# Change in volume per atom and distance to the site's neighbours for point defects in crystals that contain cadmium

The table below lists the change in volume per atom and distance to the site's neighbours of 10 point defects in crystals that contain cadmium, calculated with PBEsol in VASP 6.6.1.

```
crystal       crystal structure                                           defect  change in volume (%)  mean distance to neighbours (Å)
Mg2ZnCdTe4                 P3m1                       Sb-doped, cell of 32 atoms                  1.71                           3.0171
CdH2O2                       Cm                       In-doped, cell of 30 atoms                  1.23                           2.2187
MgZnCd2S4                  P3m1                       Ga-doped, cell of 32 atoms                  1.16                           2.4656
Mg3CdTe3Se                 Pmm2                       Ga-doped, cell of 32 atoms                  0.25                           2.7225
CdAs2                    I4_122  6.25% Ge, +1% biaxial strain in the (001) plane                 -0.03                           2.5563
ZnCd2Hg2Te5                 R3m                       Al-doped, cell of 30 atoms                 -0.12                           2.6624
Tl2CdGeTe4                I-42m                                         12.5% Pb                 -1.56                           3.4802
MgZn3Cd4O8                   Pm                                           25% Ga                 -3.10                           1.9157
Cd3Hg2Te3Se2                R3m                                          16.7% P                 -3.42                           2.5549
ZnCdTe2                    P3m1                                         12.5% As                 -3.61                           2.4630
```

Within this table, knowing the distance to the site's neighbours of a crystal tells one little about its change in volume per atom. ZnCdTe2 with 12.5% As shows the smallest change in volume per atom (-3.61 %), and Sb-doped Mg2ZnCdTe4 the largest (1.71 %).